## Table of density and mean nearest-neighbour distance for crystals of space group P3m1

The values below are density and mean nearest-neighbour distance of 10 crystals of space group P3m1, computed with PBE as implemented in CP2K. Unlike the other columns, the mean atomic mass comes directly from the formula, not from the calculations.

| crystal | mean atomic mass (u) | density (g/cm³) | mean nearest-neighbour distance (Å) |
|---|---|---|---|
| AuBO2 | 59.9 | 9.75 | 1.6765 |
| CsKPtC2 | 78.2 | 4.65 | 2.2094 |
| AuBSe2 | 91.4 | 7.14 | 2.2789 |
| GePb3C2 | 119.7 | 8.21 | 2.4231 |
| CaCdH2Cl2O2 | 32.2 | 3.26 | 1.7722 |
| Si5Pb3C4 | 67.5 | 6.27 | 2.0873 |
| SiSnPb | 118.0 | 6.01 | 2.7269 |
| WSiN2 | 60.0 | 9.47 | 1.8255 |
| AlBSb2 | 70.3 | 4.82 | 2.4339 |
| AuBS2 | 68.0 | 6.88 | 1.9894 |

Of all entries, SiSnPb has the largest mean nearest-neighbour distance, 2.7269 Å, and AuBO2 the smallest, 1.6765 Å. Most crystals with a larger mean nearest-neighbour distance also show a higher mean atomic mass, although the pattern is not strict.

Against this tendency, AlBSb2 combines a larger mean nearest-neighbour distance than AuBSe2 (2.4339 Å against 2.2789 Å) with a mean atomic mass that is lower (70.3 u against 91.4 u). The series AuBO2 1.6765 Å, AuBS2 1.9894 Å, AuBSe2 2.2789 Å changes only one element, down its group, and the mean nearest-neighbour distance increases each time. Almost the same mean nearest-neighbour distance (2.4231 Å for GePb3C2, 2.4339 Å for AlBSb2) goes with a clearly different mean atomic mass (119.7 u against 70.3 u).